Calculated values: lattice parameter a, band gap and lattice parameter b of crystals of space group P2/c

The table lists the calculated lattice parameter a, band gap and lattice parameter b of 7 crystals of space group P2/c, obtained with optB88-vdW in CP2K.

```
crystal,a (Å),band gap (eV),b (Å)
SrCaN,6.9766,0.00,7.43
TiCl4,6.0602,2.29,7.16
SnCl4,6.2693,1.87,7.26
ZnWO4,4.7158,2.97,5.77
HfCl4,6.2582,3.85,7.31
ZrI4,7.2845,1.75,8.51
ZrCl4,6.2567,3.44,7.35
```

ZrI4 has the largest lattice parameter b in the table (8.51 Å), and ZnWO4 has the smallest lattice parameter b (5.77 Å). As a tendency, a larger lattice parameter a is found together with a larger lattice parameter b. Against this tendency, ZrCl4 has a larger lattice parameter b than SnCl4 (7.35 Å and 7.26 Å) and still a smaller lattice parameter a (6.2567 Å and 6.2693 Å). For TiCl4 7.16 Å, ZrCl4 7.35 Å, HfCl4 7.31 Å, where only one element changes down a group, the lattice parameter b rises at some steps and falls at others.